# Calculated change in volume per atom and substitution energy for phosphorus-doped crystals that contain carbon

The table below lists the change in volume per atom and substitution energy of 10 phosphorus-doped crystals that contain carbon, calculated with PBEsol in VASP 6.6.1.

| crystal | crystal structure | defect | change in volume (%) | substitution energy (eV) |
|---|---|---|---|---|
| C | diamond | P-doped, cell of 32 atoms | 4.64 | 5.966 |
| HfTiCN | P4mm | P-doped, cell of 32 atoms | 2.96 | 2.879 |
| Ti2CN | P4/mmm | P-doped, cell of 32 atoms | 3.32 | 1.831 |
| Na4Au2SeC | Amm2 | P-doped, cell of 32 atoms | 2.64 | 1.373 |
| Ti2AlC | P6_3/mmc | P-doped, cell of 32 atoms | 2.66 | 0.986 |
| ZrNb3C4 | R-3m | P-doped, cell of 32 atoms | 2.76 | 0.943 |
| SrHfB2C2 | P-3m1 | P-doped, cell of 24 atoms | 4.82 | 0.730 |
| Zr4Al2CN | P-3m1 | P-doped, cell of 32 atoms | 2.03 | 0.199 |
| Ga2CO | P3m1 | P-doped, cell of 36 atoms | 4.54 | −1.338 |
| Si7C | Amm2 | P-doped, cell of 32 atoms | 3.19 | −1.974 |

The largest change in volume per atom in the table is found for P-doped SrHfB2C2 (4.82 %), and the smallest change in volume per atom for P-doped Zr4Al2CN (2.03 %). No clear relation between change in volume per atom and substitution energy is seen in this table. The 3 crystals that contain nitrogen have a mean change in volume per atom of 2.77 %. For the remaining crystals it is 3.61 %.

Neutral defects are assumed throughout, and atoms added or removed are exchanged with the pure elements.